A table of band gap, density and lattice parameter a for crystals of space group I-42m that contain sulfur

The table lists the band gap, density and lattice parameter a of 15 crystals of space group I-42m that contain sulfur. All values were calculated with PBEsol in Quantum ESPRESSO.

| crystal | band gap (eV) | density (g/cm³) | a (Å) |
|---|---|---|---|
| CoCu2SiS4 | 0.00 | 4.22 | 5.1065 |
| Cu3AsS4 | 0.00 | 4.60 | 5.2275 |
| TaCu3S4 | 0.56 | 5.74 | 5.2635 |
| Cu3SbS4 | 0.00 | 4.85 | 5.3321 |
| ZnAu2GeS4 | 0.00 | 6.61 | 5.3680 |
| Li2ZnSnS4 | 1.75 | 3.26 | 5.3886 |
| ZnAu2SnS4 | 0.00 | 6.64 | 5.5357 |
| Cu2HgSnS4 | 0.00 | 5.71 | 5.5399 |
| Au3AsS4 | 0.00 | 7.59 | 5.5778 |
| ScCd2CuS4 | 1.35 | 4.27 | 5.6186 |
| Ag3AsS4 | 0.19 | 4.99 | 5.6310 |
| HfZnAu2S4 | 0.92 | 7.32 | 5.6389 |
| Mg4TeSe2S | 2.36 | 3.22 | 6.0032 |
| Na2SrSiS4 | 2.99 | 2.61 | 7.0909 |
| Na2SrGeS4 | 2.45 | 2.94 | 7.1621 |

- Ordering the crystals by rising band gap puts them roughly in order of falling density.
- HfZnAu2S4 and CoCu2SiS4 run the other way. The band gap of HfZnAu2S4, at 0.92 eV, is larger than the 0.00 eV of CoCu2SiS4, yet the density of HfZnAu2S4 is higher, at 7.32 g/cm³ against 4.22 g/cm³.
- Here is a further case. Cu3AsS4 has a band gap of 0.00 eV and a density of 4.60 g/cm³. TaCu3S4 has a larger band gap of 0.56 eV, yet its density is higher, at 5.74 g/cm³.
- Of all entries, Au3AsS4 has the highest density (7.59 g/cm³) and Na2SrSiS4 the lowest density (2.61 g/cm³).
- The mean density is 7.04 g/cm³ among the 4 crystals that contain gold and 4.22 g/cm³ among the others.